### Calculated formation energy and density of states near the Fermi level for crystals that contain copper

The table below lists the formation energy and density of states near the Fermi level of 12 crystals that contain copper, calculated with LDA in VASP. The mean atomic mass was not a result of the calculations. It follows from the formula.

```json
[
  {"crystal": "Cu2Mo", "structure": "P6/mmm", "mean atomic mass (u)": 74.3, "formation energy (eV/atom)": 0.23, "DOS within 0.2 eV of the Fermi level (states/eV per atom)": 0.8},
  {"crystal": "NiCu2Sn", "structure": "P-6m2", "mean atomic mass (u)": 76.1, "formation energy (eV/atom)": 0.30, "DOS within 0.2 eV of the Fermi level (states/eV per atom)": 0.6},
  {"crystal": "ZnCu2SnO4", "structure": "P-3m1", "mean atomic mass (u)": 46.9, "formation energy (eV/atom)": -1.08, "DOS within 0.2 eV of the Fermi level (states/eV per atom)": 0.6},
  {"crystal": "Al3Cu3Pt2", "structure": "P-6m2", "mean atomic mass (u)": 82.7, "formation energy (eV/atom)": -0.47, "DOS within 0.2 eV of the Fermi level (states/eV per atom)": 0.4},
  {"crystal": "GaCuSe2", "structure": "P4/mmm", "mean atomic mass (u)": 72.8, "formation energy (eV/atom)": -0.26, "DOS within 0.2 eV of the Fermi level (states/eV per atom)": 0.4},
  {"crystal": "Cu3Au3Bi2", "structure": "Amm2", "mean atomic mass (u)": 149.9, "formation energy (eV/atom)": 0.10, "DOS within 0.2 eV of the Fermi level (states/eV per atom)": 0.4},
  {"crystal": "InCu4Pd", "structure": "F-43m", "mean atomic mass (u)": 79.2, "formation energy (eV/atom)": -0.10, "DOS within 0.2 eV of the Fermi level (states/eV per atom)": 0.3},
  {"crystal": "ZnCu", "structure": "R-3m", "mean atomic mass (u)": 64.5, "formation energy (eV/atom)": -0.07, "DOS within 0.2 eV of the Fermi level (states/eV per atom)": 0.3},
  {"crystal": "Cu3Ag3Sn2", "structure": "Pmm2", "mean atomic mass (u)": 94.0, "formation energy (eV/atom)": 0.04, "DOS within 0.2 eV of the Fermi level (states/eV per atom)": 0.3},
  {"crystal": "Al3Cu4", "structure": "I4/mmm", "mean atomic mass (u)": 47.9, "formation energy (eV/atom)": -0.18, "DOS within 0.2 eV of the Fermi level (states/eV per atom)": 0.2},
  {"crystal": "SrCuP", "structure": "P6_3/mmc", "mean atomic mass (u)": 60.7, "formation energy (eV/atom)": -0.89, "DOS within 0.2 eV of the Fermi level (states/eV per atom)": 0.1},
  {"crystal": "Ca2CuCl2O2", "structure": "I4/mmm", "mean atomic mass (u)": 35.2, "formation energy (eV/atom)": -2.39, "DOS within 0.2 eV of the Fermi level (states/eV per atom)": 0.1}
]
```

As a tendency, a higher mean atomic mass went with a higher formation energy in this table. Comparing Al3Cu3Pt2 with ZnCu gave an exception. Al3Cu3Pt2 had a higher mean atomic mass, 82.7 u against 64.5 u, and still a formation energy that was lower, -0.47 eV/atom against -0.07 eV/atom. The formation energy ranged from -2.39 eV/atom for Ca2CuCl2O2 to 0.30 eV/atom for NiCu2Sn.